# Computed density of states near the Fermi level, density and volume per atom across crystals that contain oxygen

Here are calculated values for 17 crystals that contain oxygen, covering density of states near the Fermi level, density and volume per atom, obtained with r2SCAN using the unnamed code.

| crystal | structure | DOS within 0.2 eV of the Fermi level (states/eV per atom) | density (g/cm³) | volume per atom (Å³) |
|---|---|---|---|---|
| HfPdO3 | R-3 | 1.06 | 8.84 | 12.51 |
| Sr2AlO4 | I4/mmm | 1.03 | 4.93 | 12.82 |
| HfNbO4 | R-3m | 0.99 | 8.81 | 10.54 |
| VO | P-62m | 0.74 | 5.70 | 9.75 |
| RhO2 | rutile | 0.60 | 7.21 | 10.35 |
| VO | Pm-3m | 0.56 | 5.66 | 9.83 |
| KSrZr2O6 | P4/mmm | 0.55 | 4.66 | 14.44 |
| VPbO2 | R-3m | 0.51 | 8.32 | 14.48 |
| LaWO4 | Cmmm | 0.39 | 7.41 | 14.45 |
| Ti4C3O | R-3m | 0.38 | 5.00 | 10.11 |
| Ca2Cr2O5 | P4/mmm | 0.29 | 4.13 | 11.79 |
| ScWO4 | Cmmm | 0.27 | 7.00 | 11.58 |
| SrLuFe2O5 | P4/mmm | 0.23 | 6.97 | 12.02 |
| Sr2TiRuO6 | P4/mmm | 0.13 | 5.79 | 12.04 |
| Ga2O3 | P-4m2 | 0.11 | 5.56 | 11.19 |
| TiO | P-62m | 0.11 | 5.17 | 10.26 |
| InAuO | Cmme | 0.07 | 8.92 | 20.33 |

Looking at the density of states near the Fermi level, the extremes are HfPdO3 at 1.06 states/eV per atom and InAuO at 0.07 states/eV per atom. Comparing the density of states near the Fermi level with the volume per atom row by row, no consistent pattern shows up. Despite a very similar density of states near the Fermi level, 0.56 states/eV per atom and 0.55 states/eV per atom, the volume per atom of VO (Pm-3m) (9.83 Å³) is clearly different from that of KSrZr2O6 (14.44 Å³).